## Calculated ionisation energy, electron affinity and band gap for films that contain zinc

The table below lists the ionisation energy, electron affinity and band gap of 9 films that contain zinc, all calculated with r2SCAN+D4 in the unnamed plane-wave code. All crystal structures were relaxed beforehand with r2SCAN.

| crystal | crystal structure | film | ionisation energy (eV) | electron affinity (eV) | band gap (eV) |
|---|---|---|---|---|---|
| MgZn4S5(100) | Imm2 | 7.6 Å | 6.40 | 3.203 | 3.196 |
| ZnCd2S3(100) | C2 | 12.0 Å | 6.29 | 4.141 | 2.151 |
| HgZnTe2(11-20) | R3m | 8.9 Å | 5.33 | 3.905 | 1.423 |
| ZnHgTeSe(11-20) | P3m1 | 4.3 Å | 5.80 | 3.385 | 2.413 |
| MgZn2Cd3O6(10-10) | P31m | 5.1 Å | 6.00 | 4.272 | 1.731 |
| Zn2BeSe2S(11-20) | P3m1 | 7.6 Å | 6.15 | 3.110 | 3.038 |
| ZnSe(11-20) | wurtzite | 8.1 Å | 6.13 | 3.447 | 2.687 |
| MgZn3Cd2O6(10-10) | P31m | 10.2 Å | 5.86 | 4.352 | 1.506 |
| MgZnSe2(11-20) | P3m1 | 10.4 Å | 6.22 | 3.356 | 2.861 |

Crystals with a higher ionisation energy tend to have a larger band gap as well. Compared with Zn2BeSe2S(11-20), ZnCd2S3(100) has a higher ionisation energy (6.29 eV vs. 6.15 eV) and still a smaller band gap (2.151 eV vs. 3.038 eV), contrary to the trend.

Across the table, the ionisation energy ranges from 5.33 eV for HgZnTe2(11-20) to 6.40 eV for MgZn4S5(100). The 3 crystals that contain sulfur have a mean ionisation energy of 6.28 eV, compared with 5.89 eV for the rest.